**Crystals that contain titanium compared by density and volume per atom**

I ran CHGNet 0.3.0 calculations in the chgnet package for 13 crystals that contain titanium, and the table collects the resulting density and volume per atom. The mean atomic mass in the table follows from the formula alone, not from any calculation.

```
crystal    structure  density (g/cm³)  mean atomic mass (u)  volume per atom (Å³)
La2TiZnO6        R-3              6.4                    49                  12.6
ZrTiSi2       Pmc2_1              4.9                    49                  16.5
TiO2            C2/m              3.6                    27                  12.2
Ti3O            P312              4.8                    40                  13.7
SrTiO3          P4mm              4.9                    37                  12.4
TiAl2BiO6         R3              6.3                    41                  10.6
Sr2ZrTiO6       P4mm              5.0                    41                  13.7
Hf2TiNbO8         P2              6.4                    52                  13.5
TiSnO4          R-3m              6.1                    38                  10.4
TiRu       CsCl type              8.4                    74                  14.7
Ti2O3           R-3c              4.5                    29                  10.6
Ti9Nb          P-6m2              5.0                    52                  17.5
TiV3O8          C222              3.9                    27                  11.6
```

Crystals with a higher mean atomic mass mostly turn out to have a larger volume per atom as well. The rule does not hold for TiAl2BiO6 compared with SrTiO3. Its mean atomic mass is higher (41 u versus 37 u), but its volume per atom is smaller (10.6 Å³ versus 12.4 Å³).

The volumes per atom range from 10.4 Å³ for TiSnO4 up to 17.5 Å³ for Ti9Nb. Splitting the table in two, I get a mean volume per atom of 12.1 Å³ for the 10 crystals that contain oxygen and of 16.2 Å³ for the rest.